The table below lists the band gap and density of 7 crystals of space group P6_3mc, and every value in it was calculated with r2SCAN+rVV10 in the unnamed code.

| crystal | band gap (eV) | density (g/cm³) |
|---|---|---|
| CdS | 1.6 | 4.8 |
| HfO2 | 4.8 | 9.1 |
| MgS | 4.1 | 2.1 |
| CdBr2 | 3.5 | 5.2 |
| NaH | 4.1 | 1.2 |
| CdF2 | 3.5 | 6.4 |
| SnO2 | 2.4 | 6.5 |

Of all the crystals listed, HfO2 has the highest density (9.1 g/cm³) and NaH the lowest (1.2 g/cm³). If we compare the band gap with the density, no clear pattern appears in these data.